The surface energy and mean nearest-neighbour distance of 13 films that contain gallium were computed with UPET 0.3.1, using PET-OMat-S, and are shown in the following table.

| crystal | crystal structure | film | surface energy (J/m²) | mean nearest-neighbour distance (Å) |
|---|---|---|---|---|
| Al5GaSb6(010) | Cm | 13.2 Å | 0.55 | 2.6845 |
| GaAlP2(11-20) | P3m1 | 3.8 Å | 0.62 | 2.3100 |
| GaIn2P3(010) | Imm2 | 12.1 Å | 0.62 | 2.4572 |
| GaP(10-10) | wurtzite | 16.8 Å | 0.65 | 2.3578 |
| GaCuS2(11-20) | P3m1 | 5.6 Å | 0.28 | 2.2416 |
| Ga2InP3(11-20) | P3m1 | 7.9 Å | 0.62 | 2.3921 |
| GaBSbN(11-20) | R3m | 3.5 Å | 0.20 | 1.7385 |
| Ga4SbAsP2(010) | Cm | 8.0 Å | 0.53 | 2.4174 |
| GaSb(100) | I-4m2 | 16.6 Å | 0.23 | 2.8758 |
| Ga2PN(11-20) | P3m1 | 7.0 Å | 0.33 | 2.0165 |
| GaAlN2(100) | P-4m2 | 4.7 Å | 2.06 | 1.8590 |
| Ga2SbP(11-20) | R-3m | 7.4 Å | 0.43 | 2.5730 |
| Al2Ga2AsP3(010) | Cm | 5.9 Å | 0.81 | 2.3719 |

The surface energy does not follow the mean nearest-neighbour distance in any clear way here. Of the crystals in the table, GaAlN2(100) has the highest surface energy (2.06 J/m²) and GaBSbN(11-20) the lowest (0.20 J/m²). The 4 crystals that contain aluminium have a mean surface energy of 1.01 J/m². For the others, the mean is 0.43 J/m².